Density, degree of spin polarisation near the Fermi level and mean nearest-neighbour distance in a set of crystals that contain tin

Below are the density, degree of spin polarisation near the Fermi level and mean nearest-neighbour distance of 9 crystals that contain tin. All values were calculated with WC in SIESTA.

```
crystal   structure  density (g/cm³)  degree of spin polarisation (%)  mean nearest-neighbour distance (Å)
TiSn         P6_3mc             5.81                             3.34                                2.716
Cr4Sn2CN      P-3m1             7.71                            10.65                                2.198
LaFe3Sn2     P6/mmm             8.00                            19.17                                2.740
Mn4Sn2CN      P-3m1             8.04                            47.39                                2.189
Fe3Sn         Fm-3m             8.93                            44.98                                2.585
Co3SnC        Pm-3m             9.20                            12.59                                2.065
CoCu2Sn     Heusler             9.48                            47.50                                2.588
CoCuAgSn      F-43m             9.75                            39.45                                2.682
CoNi2Sn       F-43m             9.78                            51.20                                2.534
```

Crystals with a higher degree of spin polarisation near the Fermi level mostly have a higher density as well. Compared with Co3SnC, Mn4Sn2CN has a higher degree of spin polarisation near the Fermi level (47.39 % against 12.59 %) but a lower density (8.04 g/cm³ against 9.20 g/cm³), which runs against the trend. The degree of spin polarisation near the Fermi level ranges from 3.34 % for TiSn to 51.20 % for CoNi2Sn.